Calculated values of band gap and effective electron mass for a set of crystals of four elements

We ran PBE+D3 calculations in PySCF for 8 crystals of four elements, and the table shows the resulting band gap and effective electron mass. Before these calculations, the crystal structures had been relaxed with PBE. Mean atomic masses are taken from the formulas and are not part of the calculated output.

```
crystal       structure  mean atomic mass (u)  band gap (eV)  electron mass (mₑ)
Cd3HgSe2S2           Pm                  95.0           0.33               0.047
Cd4Te2SeS            Pm                 102.0           0.33               0.054
Zn4Te2SeS            Pm                  78.5           0.37               0.088
Cd3HgSeS3            Pm                  89.1           0.45               0.062
Bi2Sb2Te3Se3         Cm                 128.1           0.63               0.143
SrCaSn2O6         Fm-3m                  46.1           0.92               0.167
Cs2InAuCl6       Pmn2_1                  79.0           0.93               0.650
K2Si2Pb2O7          P-3                  50.8           2.94               0.565
```

With a band gap of 0.92 eV for SrCaSn2O6 and 0.93 eV for Cs2InAuCl6, the two are almost equal in band gap. Their effective electron mass values, 0.167 mₑ and 0.650 mₑ, are not. On the whole, band gap and effective electron mass rise together here: a larger band gap usually comes with a larger effective electron mass. One exception is Cd3HgSeS3. Its band gap is larger than that of Zn4Te2SeS (0.45 eV against 0.37 eV), yet its effective electron mass is smaller (0.062 mₑ against 0.088 mₑ). Averaged over the 5 crystals that contain selenium, the band gap is 0.42 eV. For the remaining crystals it is 1.60 eV.